# Point defects in crystals that contain tungsten, calculated outward shift of the neighbours and gap between filled and empty levels

Below are the outward shift of the neighbours and gap between filled and empty levels of 6 point defects in crystals that contain tungsten, as calculated using PBEsol in the unnamed code.

\begin{tabular}{lrrrr}
\hline
crystal & crystal structure & defect & mean outward shift of neighbours (Å) & gap between filled and empty levels (eV) \\
\hline
W2MoS6 & – & S vacancy (next to 3 W), sheet, cell of 26 atoms & -0.030 & 1.3 \\
W4SeS7 & – & S vacancy (site 2 of 3), sheet, cell of 35 atoms & -0.020 & 1.4 \\
WTeSe & – & Se-on-Te antisite, sheet, cell of 36 atoms & -0.011 & 1.4 \\
WMoS4 & – & W vacancy, sheet, cell of 35 atoms & 0.035 & 0.1 \\
NiWO4 & P2/c & Ni vacancy, cell of 23 atoms & 0.126 & 0.0 \\
GaCuW2O8 & P2 & W vacancy (6-fold site), cell of 23 atoms & 0.205 & 0.0 \\
\hline
\end{tabular}

The data suggest that the gap between filled and empty levels is generally smaller for crystals with a larger outward shift of the neighbours. This does not hold for every pair. The Se-on-Te antisite in WTeSe has the larger outward shift of the neighbours (-0.011 Å against -0.030 Å for the S vacancy in W2MoS6), yet its gap between filled and empty levels is larger: 1.4 eV against 1.3 eV.